## Computed surface energy, band gap and ionisation energy of selected films that contain germanium

Calculations with PBEsol in VASP 6.6.1 provided the surface energy, band gap and ionisation energy of the 10 films that contain germanium in the table.

```
crystal	crystal structure	film	surface energy (J/m²)	band gap (eV)	ionisation energy (eV)
TiGeO4(100)	Pmn2_1	5.8 Å	1.28	2.926	7.97
Ti2GeSnO8(010)	Immm	9.8 Å	1.12	1.021	7.47
GeSnO4(001)	P2_1/c	4.9 Å	1.32	1.072	7.40
HfGeO4(100)	I-4m2	5.7 Å	0.89	2.598	6.43
CdGeAs2(110)	I-42d	4.2 Å	0.48	0.961	5.35
BeGeAs2(11-20)	R3m	3.8 Å	0.68	0.872	5.35
MgGeN2(100)	Pna2_1	13.8 Å	1.77	1.430	4.89
Sc2GeTe3Se(100)	Imm2	5.7 Å	0.23	0.625	4.85
Ge3TeSeS(010)	Cm	9.9 Å	0.37	0.581	4.76
GeTe(001)	rock salt	10.7 Å	0.38	0.503	4.69
```

The band gap ranges from 0.503 eV for GeTe(001) to 2.926 eV for TiGeO4(100). A larger band gap is mostly accompanied by a higher surface energy in this table. Although the band gap of TiGeO4(100) (2.926 eV) is larger than that of MgGeN2(100) (1.430 eV), the surface energy of TiGeO4(100) (1.28 J/m²) is lower than that of MgGeN2(100) (1.77 J/m²). Likewise, the band gap of HfGeO4(100) (2.598 eV) is larger than that of GeSnO4(001) (1.072 eV), while the surface energy of HfGeO4(100) (0.89 J/m²) is lower than that of GeSnO4(001) (1.32 J/m²). Grouping the table by whether the crystals contain oxygen gives a mean band gap of 1.904 eV for those 4 crystals and 0.829 eV for the others.